# Degree of spin polarisation near the Fermi level, density of states near the Fermi level and net spin moment per atom computed for a set of crystals of two elements

Below are calculated degree of spin polarisation near the Fermi level, density of states near the Fermi level and net spin moment per atom for 13 crystals of two elements. The method throughout is rev-vdW-DF2, and the code is VASP. Before these calculations, all structures had been relaxed with PBEsol. The mean atomic mass column is taken from the formula, not from any of the runs.

| crystal | structure | degree of spin polarisation (%) | DOS within 0.2 eV of the Fermi level (states/eV per atom) | mean atomic mass (u) | net moment per atom (μB) |
|---|---|---|---|---|---|
| Co2Mo | cubic Laves | 14.9 | 1.74 | 71 | 0.4 |
| LaCo5 | P6/mmm | 79.4 | 1.63 | 72 | 1.1 |
| Co7Ir | Fmmm | 34.0 | 1.49 | 76 | 1.4 |
| Co7Rh | Fmmm | 58.5 | 1.26 | 64 | 1.5 |
| VCo3 | I4/mmm | 17.4 | 1.16 | 57 | 0.5 |
| Co4Pd | I4/mmm | 70.2 | 1.09 | 68 | 1.4 |
| HfCo | CsCl type | 11.9 | 1.04 | 119 | 0.3 |
| YFe5 | P6/mmm | 1.7 | 0.92 | 61 | 1.5 |
| CoCu | CsCl type | 71.8 | 0.90 | 61 | 0.7 |
| CoCu | C2/m | 61.1 | 0.85 | 61 | 0.8 |
| FeB | Pnma | 77.4 | 0.81 | 33 | 0.6 |
| MnB | Pnma | 28.0 | 0.62 | 33 | 0.9 |
| FeP | Pnma | 40.3 | 0.46 | 43 | 0.2 |

Crystals with a higher mean atomic mass tend to have a higher density of states near the Fermi level as well, though this is a tendency and not a strict rule. An exception to watch for is HfCo. Its mean atomic mass of 119 u is above the 71 u of Co2Mo, and still its density of states near the Fermi level (1.04 states/eV per atom) is lower than that of Co2Mo (1.74 states/eV per atom). No crystal in the table has a density of states near the Fermi level above that of Co2Mo (1.74 states/eV per atom) or below that of FeP (0.46 states/eV per atom). Averaged over the 9 crystals that contain cobalt, the density of states near the Fermi level is 1.24 states/eV per atom, compared with 0.70 states/eV per atom for the remaining ones.